# Calculated formation energy and volume per atom of crystals that contain carbon

All values below come from r2SCAN calculations in VASP and give the formation energy and volume per atom of 10 crystals that contain carbon.

| crystal | structure | formation energy (eV/atom) | volume per atom (Å³) |
|---|---|---|---|
| HfTaC2 | P2/m | −1.00 | 11.7 |
| Si6Ge3Sn2C | Cm | 0.27 | 21.0 |
| HfTa6C7 | Immm | −0.80 | 11.3 |
| Ti2Ta2NbVC6 | Amm2 | −0.81 | 10.6 |
| SiSnC2 | P3m1 | 0.94 | 14.1 |
| TaNb3C4 | Imm2 | −0.27 | 11.6 |
| SiCO4 | Imm2 | −1.89 | 12.3 |
| Ta3Nb2WC6 | P-62m | −0.25 | 11.4 |
| ZrTa2C3 | P2_1/m | −0.88 | 11.7 |
| Ta2CN | C2/m | −0.90 | 11.0 |

At the top in volume per atom stands Si6Ge3Sn2C with 21.0 Å³, at the bottom Ti2Ta2NbVC6 with 10.6 Å³. Knowing the volume per atom of a crystal here says little about its formation energy. Splitting the table gives a mean volume per atom of 11.3 Å³ for the 7 crystals that contain tantalum and 15.8 Å³ for the rest.